## Crystals of two elements: density, formation energy and Fermi velocity

This entry lists 14 crystals of two elements together with their density, formation energy and Fermi velocity, which I obtained from LDA calculations in GPAW 26.7.0.

```
crystal,density (g/cm³),formation energy (eV/atom),mean Fermi velocity (×10⁵ m/s)
CoRu (CsCl type),11.35,0.3671,3.0
CoRh (Cmmm),10.99,0.3083,2.8
CuIr (P4/mmm),16.88,0.3057,3.6
AuRh3 (Cu3Au type),14.77,0.2206,2.8
TaRe2 (I4/mmm),20.14,-0.0644,6.6
TiCu (P4/mmm),7.04,-0.0753,4.3
AlAg (NiAs type),7.10,-0.0870,9.5
LiZn (Fd-3m),4.57,-0.2169,10.3
SrAl2 (P6/mmm),3.15,-0.2338,6.2
LiPb (CsCl type),8.54,-0.3328,14.5
BaBi3 (Cu3Au type),10.04,-0.5367,8.4
ScH2 (fluorite),3.05,-0.8782,5.7
ZrTe2 (CdI2 type),7.01,-0.9091,5.6
NbO2 (fluorite),7.09,-2.7926,2.0
```

Where the formation energy is higher, the density tends to be higher too, with some exceptions. TiCu does not fit this: its formation energy is higher than that of BaBi3 (-0.0753 eV/atom against -0.5367 eV/atom), yet its density is lower (7.04 g/cm³ against 10.04 g/cm³). The highest density here belongs to TaRe2, at 20.14 g/cm³. At the other end is ScH2, with 3.05 g/cm³.